# Crystals of the CsCl type: product of resistivity and mean free path, Drude plasma energy and lattice parameter a

The table lists the product of resistivity and mean free path, Drude plasma energy and lattice parameter a of 6 crystals of the CsCl type, which we calculate with PBE in SIESTA 5.4.2.

```
crystal  resistivity × mean free path (×10⁻¹⁶ Ω m²)  Drude plasma energy (eV)  a (Å)
ZnCu                                          7.328                      9.59   2.96
ZnAu                                          8.403                      9.49   3.15
TaW                                           6.220                      7.93   3.24
LiIn                                          9.790                      7.96   3.41
LaZn                                         11.614                      4.82   3.76
CaCd                                         10.848                      6.15   3.81
```

Of all entries, CaCd has the largest lattice parameter a, at 3.81 Å, and ZnCu has the smallest, at 2.96 Å. A larger lattice parameter a tends to go with a lower Drude plasma energy in this set. An exception is LiIn, whose lattice parameter a of 3.41 Å is larger than that of TaW (3.24 Å), while its Drude plasma energy, 7.96 eV, is higher than that of TaW, 7.93 eV.